### Calculated defect formation energy, maximum shift of a host atom and density of states near the Fermi level for a set of helium interstitials

Gathered in the table are 8 helium interstitials, together with their defect formation energy, maximum shift of a host atom and density of states near the Fermi level as calculated with VASP 6.6.1 using r2SCAN.

| crystal | crystal structure | defect | defect formation energy (eV) | max. shift of a host atom (Å) | DOS within 0.4 eV of the Fermi level (states/eV per atom) |
|---|---|---|---|---|---|
| Sc2BC2 | I4/mmm | He interstitial, cell of 26 atoms | 2.0 | 0.15 | 0.31 |
| ZrHfCN | R3m | He interstitial, cell of 29 atoms | 4.0 | 0.09 | 0.23 |
| NiB | Cmcm | He interstitial, cell of 25 atoms | 6.0 | 0.22 | 0.29 |
| TiNbAlC | P-6m2 | He interstitial, cell of 33 atoms | 3.1 | 0.22 | 0.33 |
| Ge5C | P3m1 | He interstitial, cell of 25 atoms | 0.9 | 0.07 | 0.09 |
| TiOsP | P-62m | He interstitial, cell of 28 atoms | 3.2 | 0.35 | 0.45 |
| Si5C | P2/m | He interstitial, cell of 25 atoms | 1.3 | 0.09 | 0.08 |
| Rh | fcc | He interstitial, cell of 28 atoms | 5.2 | 0.14 | 1.33 |

Taken together, the entries show the density of states near the Fermi level growing with the maximum shift of a host atom in most cases, so that a larger maximum shift of a host atom mostly goes with a higher density of states near the Fermi level. One departure from the trend concerns the He interstitial in NiB and the He interstitial in Rh. Although the maximum shift of a host atom of the He interstitial in NiB is larger, at 0.22 Å compared with 0.14 Å, its density of states near the Fermi level is lower, 0.29 states/eV per atom against 1.33 states/eV per atom. Of the crystals in the table, the He interstitial in TiOsP has the largest maximum shift of a host atom, at 0.35 Å, while the He interstitial in Ge5C has the smallest, at 0.07 Å.

The energies of the defects, all of which are neutral, are given for the exchange of atoms with the pure elements.